## Table of Debye temperature, band gap and bulk modulus, crystals of space group Cmcm

For 10 crystals of space group Cmcm, Debye temperature, band gap and bulk modulus were calculated with r2SCAN, using VASP 6.6.1. The results are tabulated below.

```
crystal   elastic Debye temperature (K)  band gap (eV)  bulk modulus (GPa)
NiB                              682.45           0.00                 276
VAlO4                            679.28           3.48                 121
MgSO4                            647.05           6.60                  80
TiSi                             641.58           0.00                 154
Si                               586.90           0.71                  85
ZrSi2                            579.94           0.00                 130
Zr2HfAlN                         456.95           0.00                 152
VSe                              371.95           1.11                  85
K2NiAs2                          218.48           0.35                  24
ThRh                             162.87           0.00                 121
```

The table shows bulk modulus falling as band gap rises. Crystals with a larger band gap mostly have a lower bulk modulus. VAlO4 and K2NiAs2 go against this tendency. VAlO4 has the larger band gap (3.48 eV against 0.35 eV), yet its bulk modulus is higher: 121 GPa against 24 GPa.